Scope: 16 crystals that contain indium. Quantities: densities of states near the Fermi level. Method: AM05, run in SIESTA 5.4.2. Structures: relaxed in advance with PBE, not with the method used for these values. Mean atomic mass is derived from the formula, not from the calculations. Calculations of this kind say nothing about whether each crystal can be made, and some of these crystals exist only on paper.

```
crystal     structure  DOS within 0.2 eV of the Fermi level (states/eV per atom)  mean atomic mass (u)
Lu6InAu          Pm-3                                                       1.19                   170
MnInPt       P6_3/mmc                                                       0.57                   122
La4InSnPb4       P4/m                                                       0.52                   162
InMo6As          Pm-3                                                       0.52                    96
In2Sb3          P-3m1                                                       0.46                   119
In2TeSe        P4/mmm                                                       0.44                   109
La4InSi4Sn       P4/m                                                       0.43                    90
GaIn5Pt3        I-4m2                                                       0.42                   137
In4Cu          I4/mmm                                                       0.40                   105
In8CuAu          C222                                                       0.39                   118
In2Au6PdBi       P3m1                                                       0.38                   173
InPd5As        P4/mmm                                                       0.18                   103
YInSb2N4         Pmm2                                                       0.16                    63
In5AsN4          Imm2                                                       0.10                    71
YInAs2N4        P-4m2                                                       0.07                    51
YInB2N4          Pmm2                                                       0.05                    35
```

The density of states near the Fermi level is highest for Lu6InAu, at 1.19 states/eV per atom, and lowest for YInB2N4, at 0.05 states/eV per atom. Most crystals with a higher density of states near the Fermi level also show a higher mean atomic mass. One exception is InMo6As against In2Au6PdBi: InMo6As has the higher density of states near the Fermi level (0.52 states/eV per atom against 0.38 states/eV per atom), yet its mean atomic mass is lower (96 u against 173 u). Mean density of states near the Fermi level: 0.10 states/eV per atom for the 4 crystals that contain nitrogen, 0.49 states/eV per atom for the rest.